### Computed density of states near the Fermi level, Young's modulus, elastic constant C13 and elastic constant C33 for crystals of two elements

For 8 crystals of two elements we calculated the density of states near the Fermi level, Young's modulus, elastic constant C13 and elastic constant C33 with r2SCAN+rVV10, using VASP. The results are collected in the table below.

| crystal | structure | DOS within 0.2 eV of the Fermi level (states/eV per atom) | Young's modulus (GPa) | C13 (GPa) | C33 (GPa) |
|---|---|---|---|---|---|
| SnO | P4/nmm | 0.0 | 75 | 14.70 | 41.67 |
| PtSe2 | CdI2 type | 0.1 | 71 | 29.12 | 20.30 |
| PtTe2 | CdI2 type | 0.4 | 85 | 32.48 | 46.45 |
| NbB2 | P6/mmm | 0.3 | 499 | 196.92 | 443.97 |
| Zr2Pd | I4/mmm | 0.6 | 140 | 109.30 | 160.21 |
| Hf2Pd | I4/mmm | 0.6 | 160 | 126.45 | 169.71 |
| TaB2 | P6/mmm | 0.3 | 508 | 210.22 | 472.66 |
| Ag3Pd | P-6m2 | 0.3 | 111 | 83.88 | 210.20 |

The table shows a positive tendency between Young's modulus and elastic constant C13. A higher Young's modulus mostly comes with a higher elastic constant C13. When SnO and PtSe2 are compared, the tendency is reversed: SnO has the higher Young's modulus, 75 GPa against 71 GPa, yet its elastic constant C13 is lower, 14.70 GPa against 29.12 GPa. Of the crystals listed, TaB2 has the highest Young's modulus (508 GPa) and PtSe2 has the lowest Young's modulus (71 GPa).